We look at 12 crystals that contain germanium in this table. The density and mean nearest-neighbour distance were calculated with r2SCAN, using VASP. The mean atomic mass is listed for comparison. It is worked out from the formula alone.

| crystal | structure | mean atomic mass (u) | density (g/cm³) | mean nearest-neighbour distance (Å) |
|---|---|---|---|---|
| Si3GeC6 | Cm | 23 | 3.9 | 1.722 |
| Zn2Si2GeO8 | C2/m | 30 | 4.6 | 1.713 |
| GeC | P6_3mc | 42 | 5.9 | 1.977 |
| Si3Ge2 | Imm2 | 46 | 3.6 | 2.384 |
| Ti3Co3Si2Ge | P-62m | 50 | 6.4 | 2.403 |
| Si5Ge2Sn | Amm2 | 51 | 3.7 | 2.400 |
| NiRu2Si2Ge | P4/mmm | 65 | 8.7 | 2.501 |
| Si4GeSn3 | Cm | 68 | 4.4 | 2.486 |
| SiGe5Sn2 | P3m1 | 79 | 5.2 | 2.504 |
| Ni3PtGe4 | Pm | 83 | 9.7 | 2.368 |
| InCdGe | half-Heusler | 100 | 6.6 | 2.901 |
| Cd2Ge2Bi2AsP | C2 | 112 | 6.4 | 2.537 |

Crystals with a higher mean atomic mass tend to have a larger mean nearest-neighbour distance as well. Take Ni3PtGe4 and Ti3Co3Si2Ge. The mean atomic mass of Ni3PtGe4 is higher, 83 u against 50 u. But its mean nearest-neighbour distance is smaller, 2.368 Å against 2.403 Å. The largest mean nearest-neighbour distance belongs to InCdGe (2.901 Å). The smallest mean nearest-neighbour distance belongs to Zn2Si2GeO8 (1.713 Å).